Listed below are 17 crystals of space group P3m1 that contain nitrogen together with their bulk modulus and transverse speed of sound. Each value comes from a calculation with r2SCAN in the unnamed plane-wave code.

| crystal | bulk modulus (GPa) | transverse speed of sound (km/s) |
|---|---|---|
| Al3PN2 | 138 | 5.037 |
| ScAl3Ga2N6 | 191 | 4.693 |
| Hf2TiC2N | 255 | 4.289 |
| TiMoN | 247 | 4.257 |
| Hf2NbC2N | 270 | 4.083 |
| Hf2TiCN2 | 257 | 4.066 |
| Hf2NbCN2 | 273 | 3.941 |
| ScAl2InN4 | 170 | 3.937 |
| Hf2VCN2 | 253 | 3.915 |
| ZrMoN | 221 | 3.782 |
| ZrZnN2 | 193 | 3.776 |
| Al5GaAs3N3 | 108 | 3.607 |
| TiWN | 276 | 3.526 |
| TaVN | 267 | 3.412 |
| ZrCdN2 | 175 | 2.947 |
| TaMoN | 285 | 2.696 |
| AlIn3As3N | 71 | 2.403 |

The bulk modulus does not follow the transverse speed of sound in any clear way across this set. The mean bulk modulus is 136 GPa for the 5 crystals that contain aluminium, and 248 GPa for all the others. Two crystals with nearly equal transverse speed of sound are Hf2NbCN2 (3.941 km/s) and ScAl2InN4 (3.937 km/s). Their bulk modulus still differs clearly: 273 GPa for Hf2NbCN2, 170 GPa for ScAl2InN4.